For 14 crystals of space group I4/mmm that contain chlorine, the table lists the minimum direct gap and mean nearest-neighbour distance as computed with PBEsol. I ran all calculations in VASP.

| crystal | minimum direct gap (eV) | mean nearest-neighbour distance (Å) |
|---|---|---|
| Cs2SiCl2F4 | 5.43 | 2.180 |
| Ba3In2Cl2O5 | 2.27 | 2.440 |
| Li3ICl2 | 4.78 | 2.495 |
| Ag5Cl4F | 1.11 | 2.508 |
| Ag3BrCl2 | 2.24 | 2.697 |
| K2CdCl4 | 3.60 | 2.703 |
| Na3Ca2Cl7 | 3.75 | 2.703 |
| Cs2AlInBr4Cl2 | 2.58 | 2.771 |
| Na3BrCl2 | 4.56 | 2.795 |
| Rb2SnBr4Cl2 | 1.34 | 2.799 |
| Cs2CdCl4 | 3.60 | 2.832 |
| Cs2CaCl4 | 5.22 | 2.880 |
| Cs2SnPbBr2Cl4 | 0.85 | 3.020 |
| Cs2BaSnBr2Cl4 | 3.10 | 3.071 |

Within this table, the minimum direct gap and the mean nearest-neighbour distance appear to be unrelated.